### Calculated ionisation energy and effective hole mass for sheets that contain sulfur

The following ionisation energy and effective hole mass of 7 sheets that contain sulfur were calculated with VASP at the r2SCAN+D3(BJ) level.

| crystal | form | ionisation energy (eV) | hole mass (mₑ) |
|---|---|---|---|
| Sn4TeSe4S3 | single layer | 6.2 | 0.44 |
| WMoSe2S2 | 5 layers | 5.2 | 0.82 |
| GaInSeS | 2 layers | 6.0 | 1.69 |
| ZrSeS | single layer | 6.2 | 0.23 |
| ZrS2 | 5 layers | 6.6 | 2.76 |
| ZrHf2TiS8 | 2 layers | 6.6 | 0.25 |
| SnS2 | 2 layers | 7.1 | 0.45 |

The effective hole mass and the ionisation energy show no clear relation in this table. The 4 crystals that contain selenium have a mean ionisation energy of 5.9 eV, the others one of 6.8 eV. Among these crystals, the highest ionisation energy belongs to SnS2 and the lowest ionisation energy to WMoSe2S2.